Computed density of states near the Fermi level, lattice parameter c and Fermi velocity of selected crystals of space group I4/mmm that contain copper

The table lists the density of states near the Fermi level, lattice parameter c and Fermi velocity of 6 crystals of space group I4/mmm that contain copper, calculated with r2SCAN+rVV10 in VASP 6.6.1.

| crystal | DOS within 0.2 eV of the Fermi level (states/eV per atom) | c (Å) | mean Fermi velocity (×10⁵ m/s) |
|---|---|---|---|
| GaCu2 | 0.235 | 8.09 | 11.3 |
| Cu2Pd | 0.255 | 8.72 | 9.1 |
| CdCu2 | 0.274 | 9.26 | 11.5 |
| NiCu2 | 0.596 | 10.57 | 4.9 |
| ScCu2 | 0.352 | 8.32 | 5.4 |
| Cu2Pt | 0.343 | 9.72 | 8.5 |

- The lattice parameter c and the density of states near the Fermi level tend to rise together: a larger lattice parameter c usually goes with a higher density of states near the Fermi level.
- The tendency does not hold for CdCu2 and ScCu2. Although the lattice parameter c of CdCu2 is larger (9.26 Å against 8.32 Å), its density of states near the Fermi level is lower (0.274 states/eV per atom against 0.352 states/eV per atom).
- NiCu2 has the largest lattice parameter c in the table, 10.57 Å, and GaCu2 has the smallest, 8.09 Å.